Calculated band gap and surface energy of films that contain selenium

The table below lists the band gap and surface energy of 10 films that contain selenium, as calculated with r2SCAN in the unnamed code.

```
crystal,crystal structure,film,band gap (eV),surface energy (J/m²)
CdHgTeSe(11-20),P3m1,6.8 Å,1.6,0.19
PbSe(110),rock salt,8.6 Å,1.4,0.30
SnSeS(110),Imma,5.3 Å,1.3,0.32
Zn4TeSe2S(100),I-42m,5.7 Å,2.5,0.39
ZnSe(11-20),R3m,8.0 Å,2.6,0.39
Ba2HfSe4(100),I4/mmm,10.2 Å,1.5,0.40
BeSe(110),zinc blende,20.1 Å,2.8,0.57
ZnNiSe2(11-20),R-3m,5.4 Å,0.0,0.69
Mg6Se5S(010),C2/m,17.2 Å,1.8,0.80
IrSnSe(010),P2_1/c,9.5 Å,0.0,1.18
```

In this table, the surface energy and the band gap show no clear relation to each other. Among these crystals, IrSnSe(010) has the highest surface energy and CdHgTeSe(11-20) the lowest.